## Computed electron affinity and band gap for films that contain silicon

The electron affinity and band gap of 12 films that contain silicon are listed in the table below. All values were calculated at the LDA level with SIESTA 5.4.2. Prior to these calculations, all structures were relaxed at the PBEsol level.

```
crystal         crystal structure              film  electron affinity (eV)  band gap (eV)
SiGeO4(010)                  Cmmm            12.2 Å                     5.9          2.221
MgSiP2(010)                Pna2_1            12.1 Å                     4.0          1.637
SiSn(010)                    Amm2  16.9 Å, H-capped                     3.8          0.721
SiO2(110)                  rutile            11.8 Å                     4.5          3.826
MgSiO3(100)                  C2/m            15.5 Å                     3.7          3.107
ZnSiN2(010)                Pna2_1            15.6 Å                     3.4          2.861
SiGe(11-20)              wurtzite   7.8 Å, H-capped                     3.2          1.660
HfSiO4(110)              I4_1/amd             4.6 Å                     4.2          3.891
Si5Sn(100)                  I-4m2   4.0 Å, H-capped                     3.4          1.445
Si5Ge(100)                  I-4m2   3.9 Å, H-capped                     3.1          2.049
SiC(10-10)                 P6_3mc  10.7 Å, H-capped                     2.6          2.521
SiGe5C6(10-10)               P31m             9.5 Å                     4.4          0.403
```

Of all entries, SiGeO4(010) shows the largest electron affinity (5.9 eV) and SiC(10-10) the smallest (2.6 eV). No consistent trend linking the electron affinity to the band gap can be identified from the values listed.